### Point defects in crystals that contain germanium, with calculated defect formation energy and outward shift of the neighbours

The table below gives defect formation energy and outward shift of the neighbours for 16 point defects in crystals that contain germanium, calculated with PET-OMat-S+D3(BJ) using UPET.

| crystal | crystal structure | defect | defect formation energy (eV) | mean outward shift of neighbours (Å) |
|---|---|---|---|---|
| GeO2 | P3_221 | Ge vacancy, cell of 26 atoms | 11.7 | −0.2 |
| TiPtGe | half-Heusler | Ge vacancy, cell of 23 atoms | 4.0 | 0.0 |
| Si3Ge3N8 | R3 | N vacancy (next to 1 Ge and 2 Si), cell of 27 atoms | 3.9 | 0.0 |
| RuGe | CsCl type | Ge-on-Ru antisite, cell of 32 atoms | 3.3 | 0.1 |
| Ca2Ge | I4/mmm | Ca vacancy, +1.5% biaxial strain in the (001) plane, cell of 23 atoms | 2.8 | 0.1 |
| Si9Ge3N16 | P1 | Ge-on-Si antisite (site 9 of 9), cell of 28 atoms | 2.6 | 0.1 |
| GeAsSe | – | Se-on-Ge antisite (site 1 of 2), sheet, cell of 24 atoms | 1.8 | 0.0 |
| MgGeN2 | P3m1 | Ge-on-Mg antisite, cell of 36 atoms | 1.7 | −0.1 |
| MgZnGe2Sb4 | I-4 | Sb-on-Zn antisite, cell of 32 atoms | 1.3 | 0.3 |
| Ge3Sn3N8 | C2 | N vacancy (site 2 of 4), cell of 27 atoms | 1.1 | −0.1 |
| Si5GeSnC5 | Cm | Ge-on-Si antisite (next to 3 C and 1 Ge), cell of 36 atoms | 0.7 | 0.1 |
| GeSeS | P3m1 | Se-on-S antisite (site 1 of 2), cell of 24 atoms | 0.2 | 0.0 |
| Ba3Ge4 | Cmmm | Ge vacancy (site 1 of 4), cell of 27 atoms | 0.2 | −0.1 |
| Ge5Sn3 | P3m1 | Sn-on-Ge antisite (site 4 of 5), cell of 32 atoms | 0.0 | 0.1 |
| GaTlGe2Te2 | R3m | Ge-on-Tl antisite, cell of 24 atoms | −0.1 | −0.2 |
| SiGeO4 | Cc | Si-on-Ge antisite (site 1 of 2), cell of 24 atoms | −3.5 | −0.1 |

The Ge vacancy in GeO2 has the highest defect formation energy in the table, at 11.7 eV. The lowest defect formation energy belongs to the Si-on-Ge antisite in SiGeO4, at −3.5 eV. In this table the defect formation energy and the outward shift of the neighbours show no clear relation. Defect energies in this set are for neutral defects, with atoms exchanged with the pure elements.